Below are the effective electron mass, minimum direct gap and volume per atom for 11 crystals that contain indium. I obtained every value from LAK calculations run in VASP.

```
crystal,structure,electron mass (mₑ),minimum direct gap (eV),volume per atom (Å³)
Ga2InB2N5,I-4m2,0.288,2.18,9.9
InBN2,P3m1,0.195,1.33,10.9
AlIn3B2N6,Cm,0.223,1.12,11.5
AlIn2BN4,Cm,0.189,1.12,11.9
TaInO4,P2/c,1.100,4.57,12.4
AlGaIn2N4,Cm,0.157,1.42,13.5
La2ScInO6,Fm-3m,0.740,3.35,14.2
AlGaIn4N6,P3,0.121,1.00,14.3
InP,wurtzite,0.100,1.38,26.7
In5As4P,I-4m2,0.031,0.44,29.3
Al2InSb3,P3m1,0.067,0.99,32.9
```

On the whole, a smaller volume per atom is mostly found in the crystals whose effective electron mass is larger. The trend does not hold for TaInO4 and InBN2. Although the effective electron mass of TaInO4 is larger (1.100 mₑ compared with 0.195 mₑ), its volume per atom of 12.4 Å³ is larger than the 10.9 Å³ of InBN2.

Averaged over the 6 crystals that contain nitrogen, the volume per atom is 12.0 Å³. For the rest it is 23.1 Å³. Al2InSb3 comes out with the largest volume per atom in the table, 32.9 Å³, while the smallest volume per atom, 9.9 Å³, belongs to Ga2InB2N5.